## Elastic constant C13 and volume per atom across crystals that contain bismuth

This page lists the elastic constant C13 and volume per atom of 21 crystals that contain bismuth. I calculated all values with PBEsol in the unnamed plane-wave code.

| crystal | C13 (GPa) | volume per atom (Å³) |
|---|---|---|
| BaSrBiCl (P4/mmm) | 6.1 | 36.6 |
| Tl3BiSe3 (R3m) | 19.3 | 29.5 |
| LaSc2BiO6 (R3) | 70.5 | 13.3 |
| Li4TaNbVBiO12 (R3) | 66.9 | 10.4 |
| Gd4BiSbN4 (P4/mmm) | 39.2 | 20.5 |
| Li4Ag2PbBi (R3m) | 19.6 | 18.6 |
| Li4TaNb2BiO12 (R3) | 75.0 | 10.7 |
| Li4TaV2BiO12 (R3) | 59.4 | 10.1 |
| Th2BiN2 (I4/mmm) | 42.1 | 22.6 |
| MnBiO3 (R3c) | 78.0 | 12.0 |
| InBiS3 (R3c) | 42.9 | 24.5 |
| AlGaBi2 (R3m) | 24.2 | 31.9 |
| CrBiO3 (R32) | 129.2 | 12.6 |
| NaHf2BiO6 (R3) | 71.1 | 13.3 |
| Ti3Nb3Bi2 (R32) | 125.4 | 18.3 |
| AlGaBiP (P3m1) | 31.8 | 25.4 |
| ScAlBi2O6 (P-6m2) | 129.6 | 13.6 |
| KBiO2 (R-3m) | 43.1 | 17.2 |
| Th2BiIO2 (P4mm) | 49.1 | 22.0 |
| NaBiO3 (R-3c) | 64.4 | 13.3 |
| In2AgBiSe2 (I-4m2) | 39.9 | 30.6 |

Elastic constant C13 ranges from 6.1 GPa for BaSrBiCl up to 129.6 GPa for ScAlBi2O6. Where the elastic constant C13 is higher, the volume per atom is usually smaller. ScAlBi2O6 does not fit the trend. Compared with Li4TaV2BiO12, its elastic constant C13 is higher (129.6 GPa against 59.4 GPa), while its volume per atom is larger (13.6 Å³ against 10.1 Å³).